Using UPET and PET-OMAD-S, the mean nearest-neighbour distance and density were calculated for 12 crystals that contain aluminium, as listed in the table below.

| crystal | structure | mean nearest-neighbour distance (Å) | density (g/cm³) |
|---|---|---|---|
| AlB3P4 | P-43m | 2.050 | 2.781 |
| AlGa2InP4 | P222_1 | 2.385 | 3.923 |
| Sc2AlGaN4 | P3m1 | 1.962 | 4.025 |
| Al2Ga2As3P | P-4m2 | 2.425 | 4.208 |
| AlBAs2 | Cm | 2.177 | 4.358 |
| AlB3As2N2 | P3m1 | 1.758 | 4.446 |
| AlGaIn2N4 | I-42m | 1.980 | 6.077 |
| CaHfAl2O6 | Imm2 | 1.934 | 6.184 |
| AlGa3In4N8 | Pm | 1.999 | 6.349 |
| V6AlSb | Pm-3 | 2.412 | 6.748 |
| AlNi2 | P-3m1 | 2.398 | 7.139 |
| Ta3AlC | Pm-3m | 2.295 | 12.689 |

- Sorting the crystals by density does not bring any clear order into the mean nearest-neighbour distance.
- Of all the crystals listed, Ta3AlC comes out with the highest density (12.689 g/cm³), while AlB3P4 has the lowest (2.781 g/cm³).
- Splitting the table helps here: 3 crystals contain phosphorus, with a mean density of 3.637 g/cm³, against 6.446 g/cm³ for the others.